# Crystals that contain oxygen and their density and band gap

We calculated the density and band gap of 15 crystals that contain oxygen with PBEsol, using the unnamed code, and the results are collected in the table.

```
crystal	structure	density (g/cm³)	band gap (eV)
LaTi2PbO6	R32	7.44	0.000
Ba4ZrHf2TiO12	I4/mmm	7.37	2.419
WTeO6	Fm-3m	6.24	1.537
HfNbPb2O6	P4/mmm	9.55	0.000
K2TaNbO6	P4/mmm	5.87	1.584
SiO2	Ima2	1.84	5.724
Mg2ZrHfO6	Fm-3m	5.14	0.800
ZnCd3Hg2O6	Cm	8.79	0.000
Ti2CoNiO6	R3	5.20	0.170
TiVO4	Cmmm	4.50	0.000
HfWO5	Pmc2_1	6.14	0.765
CdHgO2	P4/nmm	10.58	0.000
La2AlBiO6	P4/mmm	7.28	0.000
CaMoO4	I4_1/a	4.34	3.377
Zr3SnO8	Cm	4.94	3.736
```

As a rule, though not a strict one, the crystals with a larger band gap are those with a lower density. Ba4ZrHf2TiO12 does not fit this tendency: its band gap is larger than that of TiVO4 (2.419 eV against 0.000 eV), yet its density is higher (7.37 g/cm³ against 4.50 g/cm³).